The table below lists the density, lattice parameter a, lattice parameter b and density of states near the Fermi level of 7 crystals of space group Pnnm, all calculated with revPBE in SIESTA.

| crystal | density (g/cm³) | a (Å) | b (Å) | DOS within 0.2 eV of the Fermi level (states/eV per atom) |
|---|---|---|---|---|
| NiP2 | 4.68 | 4.425 | 5.53 | 0.274 |
| NiAs2 | 6.65 | 4.887 | 5.90 | 0.404 |
| NiSb2 | 7.50 | 5.302 | 6.44 | 0.453 |
| CuS2 | 4.09 | 4.767 | 5.91 | 0.467 |
| PtS2 | 7.73 | 5.378 | 5.61 | 0.473 |
| NiPb2 | 10.51 | 6.342 | 6.61 | 0.642 |
| IrS2 | 8.30 | 4.935 | 5.70 | 0.866 |

The lattice parameter a is largest for NiPb2, at 6.342 Å, and smallest for NiP2, at 4.425 Å. As a rule, though not without exceptions, a higher density goes together with a larger lattice parameter a in this table. NiP2 and CuS2 go against this tendency. NiP2 has the higher density (4.68 g/cm³ against 4.09 g/cm³), yet its lattice parameter a is smaller: 4.425 Å against 4.767 Å. Along NiP2 4.425 Å, NiAs2 4.887 Å, NiSb2 5.302 Å, where only one element is exchanged for its heavier neighbour in the same group, the lattice parameter a goes up each time.